The table below lists the electron affinity and band gap of 13 films with (11-20) faces, calculated with PBEsol in VASP.

```
crystal            crystal structure    film  electron affinity (eV)  band gap (eV)
Mg5TeS4(11-20)                  R-3m   5.7 Å                    4.16          0.165
Sc2Ni2SnTe(11-20)                R3m   4.3 Å                    3.59          0.236
AlCuTe2(11-20)                  P3m1   4.2 Å                    3.47          1.758
GaAlN2(11-20)                   P3m1   9.4 Å                    3.55          2.312
ZnCdTe2(11-20)                   R3m   8.8 Å                    3.64          1.621
PbS(11-20)                 NiAs type  12.2 Å                    3.77          0.562
ZnHgTeSe(11-20)                 P3m1  12.9 Å                    4.61          0.663
AlGaSbAs(11-20)                  R3m   8.3 Å                    4.17          0.750
Al2O3(11-20)                     R3m   9.1 Å                    3.41          3.322
Mg3HgTe3S(11-20)                P3m1   8.9 Å                    3.79          1.696
GaAlP2(11-20)                    R3m   5.8 Å                    5.18          0.388
VGaC2(11-20)                     R3m   9.8 Å                    3.95          0.566
NaAgBrCl(11-20)                  R3m   8.1 Å                    3.25          2.341
```

Of all the crystals in the table, Al2O3(11-20) has the largest band gap (3.322 eV) and Mg5TeS4(11-20) has the smallest band gap (0.165 eV). Crystals with a larger band gap tend to have a smaller electron affinity, though not without exceptions. The trend has exceptions. AlGaSbAs(11-20) has a larger band gap than Sc2Ni2SnTe(11-20) (0.750 eV against 0.236 eV), yet its electron affinity, 4.17 eV, is larger than that of Sc2Ni2SnTe(11-20), 3.59 eV.